Calculated with r2SCAN in the unnamed plane-wave code, the ionisation energy, electron affinity and band gap of 7 films that contain oxygen are collected in the table below. The geometries used here were relaxed with LDA in an earlier step.

| crystal | crystal structure | film | ionisation energy (eV) | electron affinity (eV) | band gap (eV) |
|---|---|---|---|---|---|
| MnO2(100) | – | 9 Å, O at the surface | 7.201 | 6.8 | 0.4 |
| Cd3NiO4(10-10) | – | 12 Å, Ni at the surface | 5.565 | 5.3 | 0.3 |
| CdO(10-10) | wurtzite | 9.3 Å | 5.703 | 5.1 | 0.6 |
| TiVO4(010) | Cmmm | 6.4 Å | 5.373 | 5.0 | 0.4 |
| Ga2O3(001) | C2/m | 5.6 Å | 7.065 | 4.9 | 2.2 |
| MgCd3O4(10-10) | – | 12 Å, Mg at the surface | 5.306 | 4.4 | 0.9 |
| MgSiO3(11-20) | R-3 | 4.7 Å | 6.947 | 2.3 | 4.6 |

The largest electron affinity in the table belongs to MnO2(100), at 6.8 eV, and the smallest to MgSiO3(11-20), at 2.3 eV. Where the electron affinity is larger, the band gap is usually smaller. MnO2(100) and Cd3NiO4(10-10) run against this tendency: MnO2(100) has the larger electron affinity (6.8 eV against 5.3 eV), yet its band gap is larger, 0.4 eV against 0.3 eV.